Poisson's ratio and volume per atom for a set of crystals of space group Amm2

Here are calculated values for 12 crystals of space group Amm2, covering Poisson's ratio and volume per atom, obtained with r2SCAN using VASP.

| crystal | Poisson's ratio | volume per atom (Å³) |
|---|---|---|
| Mg4AsBrCl4 | 0.3519 | 25.4 |
| Cd4Te3Se | 0.3501 | 33.6 |
| ZrPN3 | 0.3384 | 14.5 |
| GaIn3Sb4 | 0.2760 | 33.6 |
| Al3GaSb4 | 0.2514 | 29.4 |
| Si3Ge5 | 0.2392 | 22.9 |
| AlB3Sb4 | 0.2061 | 21.0 |
| GaB3Sb4 | 0.1993 | 20.7 |
| AlB3As4 | 0.1911 | 16.0 |
| B4BiP3 | 0.1561 | 13.6 |
| B4SbP3 | 0.1398 | 13.2 |
| B4AsP3 | 0.1232 | 12.1 |

As a rough rule in this table, the volume per atom is larger for crystals whose Poisson's ratio is higher, although not every pair follows it. One pair that goes against the trend is ZrPN3 and Si3Ge5. The Poisson's ratio is 0.3384 for ZrPN3 and 0.2392 for Si3Ge5, while the volume per atom is 14.5 Å³ and 22.9 Å³, so the volume per atom of ZrPN3 is smaller despite its higher Poisson's ratio. Mg4AsBrCl4 has the highest Poisson's ratio in the table at 0.3519, while B4AsP3 has the lowest at 0.1232.